### Films with (11-20) faces: electron affinity and mean nearest-neighbour distance

The table below gives the calculated electron affinity and mean nearest-neighbour distance of 12 films with (11-20) faces, obtained with r2SCAN in VASP 6.6.1.

| crystal | crystal structure | film | electron affinity (eV) | mean nearest-neighbour distance (Å) |
|---|---|---|---|---|
| ScBN2(11-20) | P3m1 | 6.1 Å | 1.307 | 1.6131 |
| MgSiN2(11-20) | R-3m | 8.5 Å | 1.876 | 1.8390 |
| GaInO3(11-20) | R3c | 7.9 Å | 5.233 | 1.9402 |
| ScInO3(11-20) | P3m1 | 11.8 Å | 2.733 | 2.0804 |
| InBP2(11-20) | P3m1 | 5.4 Å | 5.047 | 2.0844 |
| LuF3(11-20) | P-3m1 | 5.8 Å | 1.284 | 2.1482 |
| Al2InBP4(11-20) | P3m1 | 3.8 Å | 3.764 | 2.1656 |
| CdZnS2(11-20) | P3m1 | 3.9 Å | 3.406 | 2.3064 |
| AlInAs2(11-20) | R3m | 6.3 Å | 4.669 | 2.4859 |
| KInS2(11-20) | R-3m | 5.8 Å | 2.600 | 2.6626 |
| MgTe(11-20) | wurtzite | 6.9 Å | 2.761 | 2.7393 |
| Pb2SeS(11-20) | R-3m | 8.6 Å | 3.258 | 2.7699 |

The electron affinity ranges from 1.284 eV for LuF3(11-20) to 5.233 eV for GaInO3(11-20). Across these crystals, the electron affinity shows no clear trend with the mean nearest-neighbour distance. The 6 crystals that contain indium have a mean electron affinity of 4.008 eV, against 2.315 eV for the rest.